We calculate the net spin moment per atom, volume per atom and formation energy of 14 crystals of space group P6_3mc with PBE+U, using VASP, and collect the results in the table below. We compute the mean atomic mass from the formula rather than from the simulations.

| crystal | net moment per atom (μB) | volume per atom (Å³) | mean atomic mass (u) | formation energy (eV/atom) |
|---|---|---|---|---|
| Eu8Al3Co | 4.88 | 32.66 | 113 | -0.021 |
| Rb3K3NiO4 | 0.18 | 20.81 | 45 | -1.223 |
| Rb6FeO4 | 0.00 | 26.02 | 58 | -1.278 |
| K6FeO4 | 0.43 | 21.49 | 32 | -1.352 |
| Na6FeO4 | 0.00 | 14.79 | 23 | -1.437 |
| Li2Ni3MoO8 | 0.29 | 10.18 | 30 | -1.623 |
| FeHg3OF6 | 0.00 | 15.23 | 72 | -1.683 |
| KFeTe2O6 | 0.50 | 16.66 | 45 | -1.687 |
| MgCr3CdO8 | 0.46 | 11.69 | 32 | -2.095 |
| V3Mn2O8 | 1.00 | 11.68 | 30 | -2.343 |
| Ba3Fe2TeO9 | 0.00 | 14.13 | 53 | -2.402 |
| K2MnF6 | 0.33 | 15.62 | 27 | -2.911 |
| Rb3VF8 | 0.00 | 17.78 | 38 | -2.960 |
| Ba3VBO7 | 0.00 | 17.32 | 49 | -3.049 |

We find no clear connection between the formation energy and the net spin moment per atom here.

These results say nothing about whether all the crystals can be made. Some of them have never left the page.